**Crystals of space group Cmm2 that contain gallium, calculated mean nearest-neighbour distance, Young's modulus and longitudinal speed of sound**

The table lists the mean nearest-neighbour distance, Young's modulus and longitudinal speed of sound of 8 crystals of space group Cmm2 that contain gallium, calculated with PET-OMAD-S in UPET.

| crystal | mean nearest-neighbour distance (Å) | Young's modulus (GPa) | longitudinal speed of sound (km/s) |
|---|---|---|---|
| Sc3Al3Ga2As8 | 2.492 | 35.7 | 4.46 |
| Sc3Al3Ga2P8 | 2.404 | 34.7 | 5.68 |
| Ga2In2Sb3P | 2.556 | 59.1 | 3.82 |
| BaAl2Ga2 | 2.791 | 68.0 | 4.17 |
| AlGa3Sb2As2 | 2.523 | 81.3 | 4.39 |
| Ga2In2SbP3 | 2.464 | 78.5 | 4.58 |
| Sc3Al3Ga2N8 | 1.955 | 177.7 | 8.01 |
| AlGa3Bi2As2 | 2.553 | 63.6 | 3.66 |

As a rule, the mean nearest-neighbour distance is smaller where the longitudinal speed of sound is higher. The tendency fails for BaAl2Ga2 compared with AlGa3Bi2As2: longitudinal speed of sound 4.17 km/s against 3.66 km/s, yet mean nearest-neighbour distance 2.791 Å against 2.553 Å, so its mean nearest-neighbour distance is larger despite its higher longitudinal speed of sound. In the series Sc3Al3Ga2N8 8.01 km/s, Sc3Al3Ga2P8 5.68 km/s, Sc3Al3Ga2As8 4.46 km/s, one element moves down its group and the longitudinal speed of sound falls at each step.